Calculations with WC, carried out in GPAW, provide the ionisation energy, minimum direct gap and electron affinity of the 7 films that contain zinc listed below. The geometries were taken from an earlier relaxation with PBE.

| crystal | crystal structure | film | ionisation energy (eV) | minimum direct gap (eV) | electron affinity (eV) |
|---|---|---|---|---|---|
| ZnSe2(110) | Pa-3 | 9.0 Å | 5.165 | 0.9 | 4.358 |
| MgZn2CdTe4(010) | Cm | 6.7 Å | 5.390 | 1.8 | 3.585 |
| ZnTe(11-20) | wurtzite | 6.5 Å | 5.532 | 2.1 | 3.512 |
| MgZnO2(11-20) | R3m | 8.2 Å | 5.607 | 2.0 | 3.753 |
| Zn2SeS(11-20) | R3m | 4.0 Å | 6.034 | 2.8 | 3.208 |
| ZnS(11-20) | wurtzite | 7.7 Å | 6.306 | 2.6 | 3.714 |
| ZnBi2O6(001) | P4_2/mnm | 5.0 Å | 6.431 | 0.6 | 6.074 |

As a rule, though not without exceptions, the crystals with the larger electron affinity are those with the smaller minimum direct gap. The tendency is not followed by MgZnO2(11-20) and MgZn2CdTe4(010). Here MgZnO2(11-20) has the larger electron affinity, 3.753 eV compared with 3.585 eV, while its minimum direct gap of 2.0 eV is larger than the value of 1.8 eV for MgZn2CdTe4(010). The minimum direct gap ranges from 0.6 eV for ZnBi2O6(001) to 2.8 eV for Zn2SeS(11-20).